### Films with (110) faces and their calculated surface energy and mean nearest-neighbour distance

The following table reports the surface energy and mean nearest-neighbour distance of 8 films with (110) faces. All values were computed at the PBEsol level with the unnamed code.

| crystal | crystal structure | film | surface energy (J/m²) | mean nearest-neighbour distance (Å) |
|---|---|---|---|---|
| NaAuPb(110) | Fmmm | 9.8 Å | 0.49 | 2.884 |
| Ni3Sn2Bi2(110) | C2/m | 3.9 Å | 0.89 | 2.509 |
| YScInN3(110) | I4mm | 9.4 Å | 0.97 | 2.234 |
| LaNbO4(110) | C2/c | 14.6 Å | 0.98 | 1.965 |
| ThPdSn(110) | half-Heusler | 14.2 Å | 1.49 | 2.824 |
| Pd(110) | fcc | 16.4 Å | 2.10 | 2.703 |
| Pt(110) | fcc | 20.8 Å | 2.32 | 2.720 |
| TiTa4Mo5(110) | P4/mmm | 4.5 Å | 2.90 | 2.617 |

The mean nearest-neighbour distance and the surface energy appear to be unrelated in this table. The mean nearest-neighbour distance ranges from 1.965 Å for LaNbO4(110) to 2.884 Å for NaAuPb(110).